### Electron affinity, ionisation energy and minimum direct gap for a set of films that contain bromine

Given: the electron affinity, ionisation energy and minimum direct gap of 10 films that contain bromine, as calculated with PBE in SIESTA 5.4.2. Structures: relaxed with PBEsol before the calculations reported here.

| crystal | crystal structure | film | electron affinity (eV) | ionisation energy (eV) | minimum direct gap (eV) |
|---|---|---|---|---|---|
| LiBr(001) | – | 14 Å, Li at the surface | 1.190 | 6.496 | 5.340 |
| YTlBr4(010) | Cmmm | 5.2 Å | 3.105 | 6.304 | 3.305 |
| Na2Li3Br5(001) | – | 14 Å, Na at the surface | 0.779 | 5.956 | 5.202 |
| K5Br2Cl3(100) | Immm | 9.0 Å | 0.936 | 5.473 | 4.538 |
| Cs5Br4Cl(100) | I4/m | 16.9 Å | 0.783 | 5.164 | 4.381 |
| Si3Br(111) | – | 9 Å, H-capped, Br at the surface | 4.177 | 5.048 | 1.506 |
| Ti2SnBrN3(110) | P4/mmm | 4.3 Å | 4.572 | 4.952 | 0.381 |
| Li3Ag2Br5(001) | – | 14 Å, Ag at the surface | 3.479 | 4.900 | 3.241 |
| Li3Cu2Br5(001) | – | 14 Å, Cu at the surface | 3.594 | 4.793 | 2.119 |
| Cs3Rb3IBr2Cl3(010) | Cmm2 | 8.7 Å | 0.470 | 4.689 | 4.322 |

Of these, Ti2SnBrN3(110) has the largest electron affinity (4.572 eV) and Cs3Rb3IBr2Cl3(010) the smallest electron affinity (0.470 eV). Where the electron affinity is larger, the minimum direct gap tends to be smaller. The tendency does not hold for LiBr(001) against Cs3Rb3IBr2Cl3(010). With an electron affinity of 1.190 eV against 0.470 eV, LiBr(001) still has a minimum direct gap of 5.340 eV, which is larger than the 4.322 eV of Cs3Rb3IBr2Cl3(010). Split the table: 3 crystals contain chlorine, with a mean electron affinity of 0.730 eV. The others average 2.985 eV.